This table holds lattice parameter b, mean nearest-neighbour distance and effective hole mass for 7 crystals of space group P1 that contain oxygen. The values come from LDA calculations run in VASP 6.6.1.

```
crystal,b (Å),mean nearest-neighbour distance (Å),hole mass (mₑ)
Zr2HfTiO8,5.088,2.00,2.844
TaGaO4,5.208,1.84,1.923
ZrSi2GeN4O2,5.475,1.73,1.488
HfSi2GeN4O2,5.522,1.71,2.148
SrCa3Zn2W2O12,5.553,2.01,0.805
ZrHf3Te2S2O4,5.759,2.26,0.550
Zr3HfTe2S2O4,5.816,2.27,0.622
```

The largest lattice parameter b in the table belongs to Zr3HfTe2S2O4, at 5.816 Å. At the other end is Zr2HfTiO8, with 5.088 Å. The effective hole mass and the lattice parameter b tend to move in opposite directions: a larger effective hole mass usually comes with a smaller lattice parameter b. An exception appears with HfSi2GeN4O2 (effective hole mass 2.148 mₑ, lattice parameter b 5.522 Å) and TaGaO4 (effective hole mass 1.923 mₑ, lattice parameter b 5.208 Å): the crystal with the larger effective hole mass, HfSi2GeN4O2, has the larger lattice parameter b.